**Calculated formation energy and transverse speed of sound of crystals that contain silicon**

The table that follows gathers 12 crystals that contain silicon together with their formation energy and transverse speed of sound. The values are not measured but calculated, with PET-OMat-S as implemented in UPET.

```
crystal,structure,formation energy (eV/atom),transverse speed of sound (km/s)
Ti2Pt2SiGe,R3m,-0.913,2.6
NbSi2,P6_222,-0.538,4.7
NiIrSi,P-62m,-0.522,2.5
Pd4Si3Ge,Cmc2_1,-0.504,2.5
Co3RuSi3Ge,R3,-0.488,3.5
CoNiIrRuSi8,P2/m,-0.402,2.5
Nb3Ir3Si2GeSn,Pm,-0.350,1.8
Ru2MoSi6,Immm,-0.324,3.2
Si6GeC7,I-4m2,-0.171,7.0
SiSn,P-6m2,0.128,2.8
Si5Sn2C,P-42m,0.347,2.8
SiSn,rock salt,0.368,1.8
```

I have looked for a pattern linking transverse speed of sound and formation energy in these data and found none that is clear. The mean formation energy is 0.123 eV/atom for the 4 crystals that contain tin and −0.483 eV/atom for all the others. The formation energy ranges from −0.913 eV/atom for Ti2Pt2SiGe to 0.368 eV/atom for SiSn (rock salt).